I calculated band gap and mean nearest-neighbour distance for 8 crystals of space group Immm that contain oxygen with HSE06, using the unnamed code. The results are collected in the table below.

\begin{tabular}{lrr}
\hline
crystal & band gap (eV) & mean nearest-neighbour distance (Å) \\
\hline
WSi3O8 & 1.36 & 1.7929 \\
Ir3RuO8 & 0.00 & 1.9409 \\
Ir3SnO8 & 0.00 & 1.9702 \\
Hf3TiO8 & 4.30 & 2.0107 \\
Y2TaN3O & 1.21 & 2.0572 \\
Sr2CuO3 & 0.00 & 2.1318 \\
Sr2PdO3 & 2.07 & 2.1650 \\
Ba2CuO3 & 0.00 & 2.1939 \\
\hline
\end{tabular}

The largest mean nearest-neighbour distance in the table belongs to Ba2CuO3 (2.1939 Å), the smallest to WSi3O8 (1.7929 Å). Within this set, the band gap does not follow the mean nearest-neighbour distance in any recognizable manner.